## Crystals of space group I4_1/amd: calculated basal-plane phonon-limited resistivity at 300 K, density and c-axis product of resistivity and mean free path

Table 1 gives calculated values of basal-plane phonon-limited resistivity at 300 K, density and c-axis product of resistivity and mean free path for 9 crystals of space group I4_1/amd. The calculations used r2SCAN and were run in the unnamed plane-wave code. The mean atomic mass is not a calculated result. It follows directly from the chemical formula.

| crystal | basal-plane phonon-limited resistivity at 300 K (μΩ cm) | density (g/cm³) | c-axis product of resistivity and mean free path (×10⁻¹⁶ Ω m²) | mean atomic mass (u) |
|---|---|---|---|---|
| NbB2 | 9.2 | 6.9 | 6.7 | 38.18 |
| LaGa2 | 67.1 | 6.5 | 17.0 | 92.79 |
| TiAl | 28.9 | 3.8 | 18.1 | 37.42 |
| Si | 6.9 | 3.1 | 6.4 | 28.09 |
| Sc2N | 111.3 | 3.6 | 16.8 | 34.64 |
| TaB2 | 8.9 | 12.3 | 6.7 | 67.52 |
| NbAl | 31.6 | 5.9 | 8.3 | 59.94 |
| MoB2 | 27.0 | 7.5 | 10.2 | 39.19 |
| Sc2O | 63.9 | 3.8 | 20.6 | 35.30 |

The data show a tendency for the c-axis product of resistivity and mean free path and the basal-plane phonon-limited resistivity at 300 K to move together. A crystal with a larger c-axis product of resistivity and mean free path mostly has a higher basal-plane phonon-limited resistivity at 300 K. The trend does not hold for TiAl relative to Sc2N. The c-axis product of resistivity and mean free path is larger for TiAl (18.1 ×10⁻¹⁶ Ω m²) than for Sc2N (16.8 ×10⁻¹⁶ Ω m²). The basal-plane phonon-limited resistivity at 300 K of TiAl (28.9 μΩ cm) is nonetheless lower than that of Sc2N (111.3 μΩ cm). A similar c-axis product of resistivity and mean free path does not imply a similar basal-plane phonon-limited resistivity at 300 K. LaGa2 and Sc2N have c-axis products of resistivity and mean free path of 17.0 ×10⁻¹⁶ Ω m² and 16.8 ×10⁻¹⁶ Ω m² but basal-plane phonon-limited resistivities at 300 K of 67.1 μΩ cm and 111.3 μΩ cm.